**Oxygen-doped crystals: substitution energy and density of states near the Fermi level from calculations**

For 13 oxygen-doped crystals we calculated the substitution energy and density of states near the Fermi level with r2SCAN in GPAW, and the table collects the results.

| crystal | crystal structure | defect | substitution energy (eV) | DOS within 0.4 eV of the Fermi level (states/eV per atom) |
|---|---|---|---|---|
| V5SiB2 | I4/mcm | O-doped, cell of 32 atoms | −0.68 | 0.37 |
| In3As2N | P3m1 | O-doped, cell of 24 atoms | −3.16 | 0.10 |
| TiTaWN3 | P3m1 | O-doped, cell of 24 atoms | −0.07 | 0.24 |
| TaNbN | P31m | O-doped, cell of 27 atoms | −0.55 | 0.40 |
| Hf3CN2 | P-3m1 | O-doped, cell of 24 atoms | −1.10 | 0.26 |
| HfMoCN | P3m1 | O-doped, cell of 36 atoms | −1.89 | 0.36 |
| Zr3N2 | R-3c | O-doped, cell of 30 atoms | −1.98 | 0.41 |
| Zr3CN | R3c | O-doped, cell of 30 atoms | −2.12 | 0.57 |
| TaMoN | P4/nmm | O-doped, cell of 24 atoms | −0.86 | 0.28 |
| Hf2CN | R-3m | O-doped, cell of 28 atoms | −1.48 | 0.22 |
| Zr2HfCN2 | P3m1 | O-doped, cell of 24 atoms | −1.48 | 0.27 |
| SrN2 | I4/mmm | O-doped, cell of 24 atoms | −1.61 | 0.52 |
| Na2BrN | P-6m2 | O-doped, cell of 32 atoms | −2.03 | 0.32 |

The density of states near the Fermi level and the substitution energy seem unrelated for these crystals, at least in any way the table makes clear. If we split the table, the 3 crystals that contain tantalum average −0.49 eV in substitution energy, and the others average −1.75 eV. Of all the crystals here, O-doped TiTaWN3 has the highest substitution energy, at −0.07 eV, and O-doped In3As2N has the lowest, at −3.16 eV. These defect energies are for neutral defects, with atoms exchanged with the pure elements.